**Calculated refractive index and minimum direct gap of crystals that contain aluminium**

Using Quantum ESPRESSO 7.5, the refractive index and minimum direct gap of 9 crystals that contain aluminium were calculated with LDA. The results are tabulated below. Structural relaxation had been carried out separately, with PBEsol, prior to these calculations. No calculation is involved in the mean atomic mass, which is fixed by the formula.

| crystal | structure | mean atomic mass (u) | long-wavelength refractive index | minimum direct gap (eV) |
|---|---|---|---|---|
| AlBN2 | R3m | 16.45 | 2.20 | 3.9 |
| LiAlO2 | R-3m | 16.48 | 1.76 | 6.5 |
| AlN | rock salt | 20.49 | 2.25 | 5.8 |
| ScAl5N6 | C2/m | 21.99 | 2.46 | 3.1 |
| Sc3AlN4 | P-43m | 27.23 | 2.52 | 2.4 |
| AlAsO4 | I-4 | 27.65 | 1.57 | 4.3 |
| Al4AsP3 | P-4m2 | 34.47 | 2.95 | 1.4 |
| Al4AsP3 | I-42m | 34.47 | 2.95 | 1.4 |
| Cs3AlF6 | Fm-3m | 53.97 | 1.53 | 6.3 |

Where the minimum direct gap is larger, the refractive index is usually lower. Not all crystals follow this pattern. For LiAlO2, the minimum direct gap is 6.5 eV and thus larger than the 4.3 eV of AlAsO4, while the refractive index of LiAlO2 (1.76) is higher than that of AlAsO4 (1.57).